Using VASP with HSEsol, we calculated the minimum direct gap, ionisation energy and electron affinity for 14 films that contain tellurium. The table shows what came out. The calculations start from structures that had already been relaxed with r2SCAN.

```
crystal,crystal structure,film,minimum direct gap (eV),ionisation energy (eV),electron affinity (eV)
Cd2Hg3Te3Se2(010),Cm,9.2 Å,1.5,5.771,4.2
ZnHg2Te3(010),Imm2,20.6 Å,0.9,5.442,4.5
GeSnTeSe(11-20),R3m,6.3 Å,1.3,5.125,4.2
Cd5TeSe2S2(100),I-4m2,4.3 Å,2.4,5.934,3.6
ZnHgTeSe(11-20),R3m,4.3 Å,2.4,5.999,3.6
Cd2HgTeS2(11-20),P3m1,8.6 Å,1.9,6.144,4.2
Pb2TeS(11-20),R-3m,4.4 Å,2.2,5.257,3.2
HgCdTe2(11-20),P3m1,6.9 Å,2.1,5.844,3.8
Ag2HgSiTe4(100),I-42m,9.4 Å,1.1,5.693,4.8
Zn5TeSeS3(010),Imm2,5.9 Å,2.4,5.724,3.4
Cd5Te4S(11-20),R3m,9.0 Å,2.1,5.980,3.9
MgTe(001),rock salt,11.9 Å,1.7,5.537,4.2
GeSn2Te2Se(11-20),P3m1,8.5 Å,1.3,5.145,4.0
Sc2GeTe4(100),I-4m2,5.8 Å,1.8,5.353,3.9
```

The electron affinity spans from 3.2 eV for Pb2TeS(11-20) to 4.8 eV for Ag2HgSiTe4(100). The minimum direct gap and the electron affinity mostly move in opposite directions here. Not every pair fits. Cd2HgTeS2(11-20) has a minimum direct gap of 1.9 eV and GeSn2Te2Se(11-20) one of 1.3 eV, so the minimum direct gap of Cd2HgTeS2(11-20) is larger, but the electron affinity of Cd2HgTeS2(11-20) is larger: 4.2 eV, compared with 4.0 eV for GeSn2Te2Se(11-20).